For 10 crystals of space group P6_3mc we calculated the minimum direct gap and density with r2SCAN in VASP 6.6.1, and the table collects the results. Unlike the other columns, the mean atomic mass is fixed by the formula alone.

| crystal | mean atomic mass (u) | minimum direct gap (eV) | density (g/cm³) |
|---|---|---|---|
| TaGaC2 | 68.7 | 1.41 | 8.4 |
| NbTlC2 | 80.3 | 0.67 | 8.2 |
| NaTlO | 81.1 | 1.98 | 6.7 |
| Ga3InN4 | 47.5 | 1.51 | 6.4 |
| ZnTe | 96.5 | 1.81 | 5.6 |
| Ba3AlPO7 | 48.5 | 3.81 | 4.6 |
| YTeCl | 84.0 | 2.54 | 4.3 |
| CaAlSbO | 51.2 | 1.80 | 3.9 |
| MgCd2S3 | 57.6 | 2.13 | 3.9 |
| Na6ZnS4 | 30.1 | 2.77 | 2.4 |

The minimum direct gap spans from 0.67 eV for NbTlC2 up to 3.81 eV for Ba3AlPO7. The density and the minimum direct gap mostly pull in opposite directions here. Where the density is higher, the minimum direct gap is usually smaller. Not every pair fits. For Ba3AlPO7 the density is 4.6 g/cm³ and for CaAlSbO it is 3.9 g/cm³, so Ba3AlPO7 is ahead there. Its minimum direct gap, however, is larger: 3.81 eV for Ba3AlPO7, 1.80 eV for CaAlSbO.